We calculated net spin moment per atom and density for 7 crystals that contain selenium with PBE, using VASP 6.6.1, and put the results in the table below.

```
crystal        structure  net moment per atom (μB)  density (g/cm³)
Na2NiH4Se2O10        P-1                       0.1             3.33
HfTiV2Se8           Cmm2                       0.2             5.79
Mn2Cd2Te3Se         P3m1                       1.2             6.46
Mn4Te3Se           P-6m2                       0.0             6.33
Mn2TeSe              R3m                       2.5             4.53
MnCrSe2            P-3m1                       1.9             5.95
Mn2BeSeS2           P3m1                       1.6             3.56
```

Mn2Cd2Te3Se has the highest density here, 6.46 g/cm³. At the other end is Na2NiH4Se2O10, with 3.33 g/cm³. Between density and net spin moment per atom there's no clear relation in this table.